# Crystals of space group P-4m2 that contain oxygen: calculated band gap, formation energy and mean nearest-neighbour distance

I calculated band gap, formation energy and mean nearest-neighbour distance for 6 crystals of space group P-4m2 that contain oxygen with PBE, using VASP. The results are collected in the table below.

```
crystal         band gap (eV)  formation energy (eV/atom)  mean nearest-neighbour distance (Å)
ZrHfTa2O8                 0.0                      −2.868                                2.064
ZrHfNb2O8                 0.0                      −2.888                                2.055
ZrTa2GeO8                 0.6                      −2.488                                2.072
Zr2TiGeO8                 1.2                      −2.704                                1.977
Ba3SrCa2Mo2O12            2.1                      −2.702                                2.173
Nb2AsPO10                 3.2                      −2.206                                1.663
```

As a rule, the formation energy is higher where the band gap is larger, though not in every case. This does not hold for Zr2TiGeO8 and ZrTa2GeO8. Although Zr2TiGeO8 has the larger band gap (1.2 eV against 0.6 eV), its formation energy of −2.704 eV/atom is lower than that of ZrTa2GeO8, −2.488 eV/atom. Of all the crystals, Nb2AsPO10 has the highest formation energy, at −2.206 eV/atom, and ZrHfNb2O8 has the lowest, at −2.888 eV/atom.

The band gaps here are from PBE, which usually gives smaller values than measurement. Some of these crystals exist only on paper, and calculations like these do not show whether they can all be made.